I used the unnamed code with r2SCAN+D3(BJ)-ATM to calculate the gap between filled and empty levels, distance to the site's neighbours and maximum atomic spin moment of 11 tin-doped crystals. The table collects the results.

| crystal | crystal structure | defect | gap between filled and empty levels (eV) | mean distance to neighbours (Å) | max. spin moment of an atom (μB) |
|---|---|---|---|---|---|
| BeTe | zinc blende | Sn-doped, cell of 54 atoms | 0.00 | 2.50 | 0.33 |
| Na3VO4 | I-42m | Sn-doped, cell of 32 atoms | 0.00 | 1.95 | 0.20 |
| CuPN2 | I-42d | Sn-doped, cell of 40 atoms | 0.00 | 2.00 | 0.11 |
| Al5In2As4P3 | R3m | Sn-doped, cell of 42 atoms | 0.00 | 2.63 | 0.16 |
| LiNbO3 | R-3 | Sn-doped, cell of 40 atoms | 0.00 | 2.07 | 0.22 |
| Sc2Se3 | R-3 | Sn-doped, cell of 40 atoms | 0.06 | 2.80 | 0.18 |
| NbAlO4 | C2/m | Sn-doped, cell of 36 atoms | 0.33 | 2.03 | 0.34 |
| YAlO3 | Pnma | Sn-doped, cell of 40 atoms | 0.47 | 2.14 | 0.24 |
| LaTaO4 | Cmc2_1 | Sn-doped, cell of 24 atoms | 0.83 | 2.05 | 0.66 |
| Na3InP2O8 | C2/m | Sn-doped, cell of 56 atoms | 1.06 | 1.93 | 0.70 |
| LaVO4 | P2_1/c | Sn-doped, cell of 24 atoms | 1.12 | 1.97 | 0.71 |

- As a rule, the gap between filled and empty levels and the maximum atomic spin moment rise together in this table, though not in every case.
- One deviation concerns Sn-doped Sc2Se3 and Sn-doped BeTe: with 0.06 eV against 0.00 eV, Sn-doped Sc2Se3 has the larger gap between filled and empty levels, yet its maximum atomic spin moment, 0.18 μB, is smaller than the 0.33 μB of Sn-doped BeTe.
- No crystal here has a maximum atomic spin moment above that of Sn-doped LaVO4 (0.71 μB) or below that of Sn-doped CuPN2 (0.11 μB).